# The minimum direct gap and effective hole mass of crystals that contain nitrogen

Listed here are 9 crystals that contain nitrogen with their minimum direct gap and effective hole mass, all calculated with RPBE using SIESTA 5.4.2. The structures used had previously been relaxed with PBEsol.

```json
[
  {"crystal": "Al5InN6", "structure": "P3m1", "minimum direct gap (eV)": 1.63, "hole mass (mₑ)": 0.773},
  {"crystal": "Al2Ga3InN6", "structure": "Cm", "minimum direct gap (eV)": 1.96, "hole mass (mₑ)": 0.617},
  {"crystal": "ScGa3In2N6", "structure": "P3m1", "minimum direct gap (eV)": 0.87, "hole mass (mₑ)": 0.535},
  {"crystal": "AlGaInN3", "structure": "Cm", "minimum direct gap (eV)": 1.40, "hole mass (mₑ)": 0.485},
  {"crystal": "Sc2AlN3", "structure": "C2/c", "minimum direct gap (eV)": 1.60, "hole mass (mₑ)": 0.411},
  {"crystal": "Sc5InN6", "structure": "C2/m", "minimum direct gap (eV)": 0.53, "hole mass (mₑ)": 0.402},
  {"crystal": "AlB3P2N2", "structure": "P3m1", "minimum direct gap (eV)": 1.12, "hole mass (mₑ)": 0.391},
  {"crystal": "AlGa2In2N5", "structure": "R3m", "minimum direct gap (eV)": 0.71, "hole mass (mₑ)": 0.351},
  {"crystal": "YSc2InN4", "structure": "I-4m2", "minimum direct gap (eV)": 0.77, "hole mass (mₑ)": 0.344}
]
```

Where the minimum direct gap is larger, the effective hole mass is generally larger too. Sc2AlN3 is an exception: its minimum direct gap is larger than that of ScGa3In2N6 (1.60 eV against 0.87 eV), yet its effective hole mass is smaller (0.411 mₑ against 0.535 mₑ).